Work function and density of states near the Fermi level of films with (111) faces

The table below gives the work function and density of states near the Fermi level for 15 films with (111) faces, all of them calculated with PBE in CP2K 2026.2.

```json
[
  {"crystal": "MnNi3(111)", "crystal structure": "Cu3Au type", "film": "4.1 Å", "work function (eV)": 4.458, "DOS within 0.2 eV of the Fermi level (states/eV per atom)": 1.04},
  {"crystal": "FeSi2(111)", "crystal structure": "fluorite", "film": "6.2 Å", "work function (eV)": 5.084, "DOS within 0.2 eV of the Fermi level (states/eV per atom)": 0.78},
  {"crystal": "La3Ga(111)", "crystal structure": "Cu3Au type", "film": "14.3 Å", "work function (eV)": 2.970, "DOS within 0.2 eV of the Fermi level (states/eV per atom)": 1.19},
  {"crystal": "TaRu3(111)", "crystal structure": "Cu3Au type", "film": "8.9 Å", "work function (eV)": 4.859, "DOS within 0.2 eV of the Fermi level (states/eV per atom)": 1.06},
  {"crystal": "LaPd3(111)", "crystal structure": "Cu3Au type", "film": "9.8 Å", "work function (eV)": 3.490, "DOS within 0.2 eV of the Fermi level (states/eV per atom)": 0.34},
  {"crystal": "PdSe2(111)", "crystal structure": "Pa-3", "film": "11.0 Å", "work function (eV)": 5.444, "DOS within 0.2 eV of the Fermi level (states/eV per atom)": 0.71},
  {"crystal": "TiH2(111)", "crystal structure": "fluorite", "film": "23.0 Å", "work function (eV)": 4.124, "DOS within 0.2 eV of the Fermi level (states/eV per atom)": 0.65},
  {"crystal": "GaAuGe(111)", "crystal structure": "–", "film": "7 Å, Ge at the surface", "work function (eV)": 4.520, "DOS within 0.2 eV of the Fermi level (states/eV per atom)": 0.49},
  {"crystal": "Ru(111)", "crystal structure": "fcc", "film": "8.7 Å", "work function (eV)": 4.934, "DOS within 0.2 eV of the Fermi level (states/eV per atom)": 1.72},
  {"crystal": "HfRh3(111)", "crystal structure": "Cu3Au type", "film": "6.8 Å", "work function (eV)": 4.602, "DOS within 0.2 eV of the Fermi level (states/eV per atom)": 1.16},
  {"crystal": "Rh2Ir4P3(111)", "crystal structure": "–", "film": "10 Å, Rh at the surface", "work function (eV)": 4.132, "DOS within 0.2 eV of the Fermi level (states/eV per atom)": 0.36},
  {"crystal": "Cu3Pd2(111)", "crystal structure": "–", "film": "10 Å, Pd at the surface", "work function (eV)": 5.186, "DOS within 0.2 eV of the Fermi level (states/eV per atom)": 0.40},
  {"crystal": "W(111)", "crystal structure": "bcc", "film": "13.8 Å", "work function (eV)": 4.215, "DOS within 0.2 eV of the Fermi level (states/eV per atom)": 0.53},
  {"crystal": "TaCo3(111)", "crystal structure": "Cu3Au type", "film": "8.4 Å", "work function (eV)": 4.836, "DOS within 0.2 eV of the Fermi level (states/eV per atom)": 1.61},
  {"crystal": "Ir4Ru2P3(111)", "crystal structure": "–", "film": "10 Å, Ru at the surface", "work function (eV)": 4.527, "DOS within 0.2 eV of the Fermi level (states/eV per atom)": 0.82}
]
```

I see no systematic connection between the work function and the density of states near the Fermi level in these data. Of the crystals in the table, Ru(111) has the highest density of states near the Fermi level, 1.72 states/eV per atom, and LaPd3(111) has the lowest, 0.34 states/eV per atom.